## Effective hole mass, band gap and effective electron mass of crystals of space group P3m1

Calculated with LDA in CP2K: effective hole mass, band gap and effective electron mass for 19 crystals of space group P3m1. Geometries come from an earlier relaxation with PBE. Mean atomic mass is not a calculated result. It follows from the formula.

| crystal | hole mass (mₑ) | mean atomic mass (u) | band gap (eV) | electron mass (mₑ) |
|---|---|---|---|---|
| MgZn2CdO4 | 0.38 | 41 | 0.31 | 0.114 |
| Zn2Cd4Se3S3 | 0.19 | 76 | 0.32 | 0.059 |
| Cd2SeS | 0.18 | 84 | 0.34 | 0.051 |
| Mg2ZnTe2S | 0.28 | 67 | 0.35 | 0.120 |
| VGaC2 | 0.74 | 36 | 0.38 | 8.067 |
| B3P2N | 0.37 | 18 | 0.51 | 0.407 |
| Mg3Zn2CdO6 | 0.98 | 34 | 0.70 | 0.244 |
| Zr3Si5C8 | 0.34 | 32 | 0.73 | 0.854 |
| ZnPb2Te2S | 0.46 | 128 | 0.73 | 0.204 |
| Mg8TeSe3S4 | 0.43 | 43 | 0.91 | 0.202 |
| Al3InB2N6 | 0.72 | 25 | 1.08 | 0.533 |
| Al4InBN6 | 0.74 | 26 | 1.33 | 0.462 |
| ScAl2InN4 | 0.82 | 34 | 1.64 | 0.274 |
| YAlN2 | 2.01 | 36 | 1.72 | 0.295 |
| YAl3B2N6 | 0.78 | 23 | 2.25 | 1.544 |
| ScAl2BN4 | 0.98 | 21 | 2.26 | 0.775 |
| Al2GaN3 | 0.69 | 28 | 2.78 | 0.287 |
| Al7GaN8 | 0.78 | 23 | 3.40 | 0.330 |
| Al2GaBN4 | 0.76 | 24 | 3.46 | 0.334 |

Band gap tends to be larger where effective hole mass is larger. Compare Mg3Zn2CdO6 and Al2GaN3. Mg3Zn2CdO6 has a larger effective hole mass (0.98 mₑ vs 0.69 mₑ), but its band gap is smaller: 0.70 eV vs 2.78 eV. YAlN2 is another exception: its effective hole mass is larger than that of Al2GaBN4 (2.01 mₑ against 0.76 mₑ), yet its band gap is smaller (1.72 eV against 3.46 eV). Mean effective hole mass: 0.92 mₑ for the 9 crystals that contain aluminium, 0.43 mₑ for the others. Effective hole mass spans from 0.18 mₑ for Cd2SeS to 2.01 mₑ for YAlN2.

With LDA, calculated band gaps usually fall below measured values.